Density, density of states near the Fermi level and mean nearest-neighbour distance of crystals of space group P-3m1 that contain copper

The rows hold 10 crystals of space group P-3m1 that contain copper. Their density, density of states near the Fermi level and mean nearest-neighbour distance are calculated values, obtained with r2SCAN in GPAW 26.7.0. Unlike the other values, mean atomic mass is taken directly from the formula.

| crystal | mean atomic mass (u) | density (g/cm³) | DOS within 0.2 eV of the Fermi level (states/eV per atom) | mean nearest-neighbour distance (Å) |
|---|---|---|---|---|
| HfCu2P2 | 74 | 8.0 | 0.106 | 2.378 |
| Ga3Cu2 | 67 | 7.4 | 0.356 | 2.470 |
| Al3CuPt | 68 | 7.3 | 0.157 | 2.477 |
| Cu2Ir | 106 | 13.9 | 0.667 | 2.555 |
| Cu2Pt | 107 | 13.6 | 0.338 | 2.557 |
| CoCuSn2 | 90 | 8.5 | 0.594 | 2.562 |
| InCu2 | 81 | 8.6 | 0.295 | 2.592 |
| Cu3AuSn4 | 108 | 9.1 | 0.311 | 2.622 |
| Al3Cu | 36 | 4.1 | 0.311 | 2.646 |
| SrCu2Sb2 | 92 | 6.2 | 0.465 | 2.737 |

No crystal in the table exceeds Cu2Ir in density, at 13.9 g/cm³. None falls below Al3Cu, at 4.1 g/cm³. Mean atomic mass and density go together, as a rule. A higher mean atomic mass mostly comes with a higher density. SrCu2Sb2 breaks the tendency. With 92 u, its mean atomic mass is higher than the 74 u of HfCu2P2. Its density of 6.2 g/cm³ is lower than the 8.0 g/cm³ of HfCu2P2. Heavier atoms, yet lower density: this holds for SrCu2Sb2 compared with HfCu2P2 because its atoms take more room, 24.72 Å³ against 15.31 Å³. Density is mass per atom over volume per atom. Cu2Ir and Cu3AuSn4 match in mean atomic mass (106 u, 108 u) but not in density (13.9 g/cm³, 9.1 g/cm³).